A table of density and lattice parameter a for crystals of space group I4/mmm that contain oxygen

For 8 crystals of space group I4/mmm that contain oxygen we list here the density and lattice parameter a, which were obtained from calculations with PBE+D3(BJ), carried out in CP2K.

| crystal | density (g/cm³) | a (Å) |
|---|---|---|
| Ba8As4H2O | 5.0 | 5.1131 |
| Sr2CuBr2O2 | 5.2 | 4.0200 |
| La2CuO4 | 6.6 | 4.0140 |
| Bi2TeO2 | 9.4 | 4.0096 |
| CuBi2O4 | 9.2 | 3.9681 |
| Bi2SeO2 | 9.3 | 3.9226 |
| Ca2CuCl2O2 | 3.7 | 3.8782 |
| Bi2SO2 | 8.9 | 3.8569 |

The largest lattice parameter a in the table belongs to Ba8As4H2O and the smallest to Bi2SO2, the two values being 5.1131 Å and 3.8569 Å. In this table the density does not follow the lattice parameter a in any evident manner. Although the lattice parameter a of Ca2CuCl2O2 (3.8782 Å) is close to that of Bi2SO2 (3.8569 Å), the two are clearly apart in density, with 3.7 g/cm³ against 8.9 g/cm³.